Table: maximum gap near the Fermi level and outward shift of the neighbours of point defects in crystals that contain germanium

Using VASP at the r2SCAN level, we calculated the maximum gap near the Fermi level and outward shift of the neighbours of 12 point defects in crystals that contain germanium. The values are listed below.

```
crystal     crystal structure                                               defect  max. gap near the Fermi level (eV)  mean outward shift of neighbours (Å)
Si5GeN8                    Pm     Si-on-N antisite (site 8 of 8), cell of 28 atoms                               1.415                                  0.26
SiGe3Sn2N8                 Pm    Si-on-Ge antisite (site 1 of 3), cell of 28 atoms                               1.903                                 -0.09
GeSn3O8                  Pmmm            O vacancy (site 4 of 4), cell of 23 atoms                               0.971                                 -0.05
SiGeO4                     Pc                  Si-on-Ge antisite, cell of 24 atoms                               5.334                                 -0.13
Hf2SiGeO8                 I-4           O vacancy (next to 1 Ge), cell of 23 atoms                               3.603                                 -0.33
SiGe5N8                  R-3m           N vacancy (next to 4 Ge), cell of 27 atoms                               0.901                                 -0.02
Si3GeO8                  Cmmm            O vacancy (site 3 of 3), cell of 23 atoms                               3.386                                 -0.03
MgGeCS                   Pmm2                   S-on-Ge antisite, cell of 32 atoms                               0.748                                 -0.16
HfGeO4                 I4_1/a                  Ge-on-Hf antisite, cell of 24 atoms                               2.568                                 -0.04
Ge2SiN4                P2_1/m            N vacancy (site 3 of 4), cell of 27 atoms                               1.020                                 -0.08
SiGe2SnO8                Cmmm  O vacancy (next to 2 Ge and 1 Sn), cell of 23 atoms                               2.549                                 -0.17
CdGeAs2                 I-42d                         Cd vacancy, cell of 31 atoms                               0.340                                 -0.28
```

The maximum gap near the Fermi level and the outward shift of the neighbours do not appear to be related in any clear way for these crystals. Averaged over the 6 crystals that contain oxygen, the maximum gap near the Fermi level is 3.068 eV. The remaining crystals average 1.054 eV.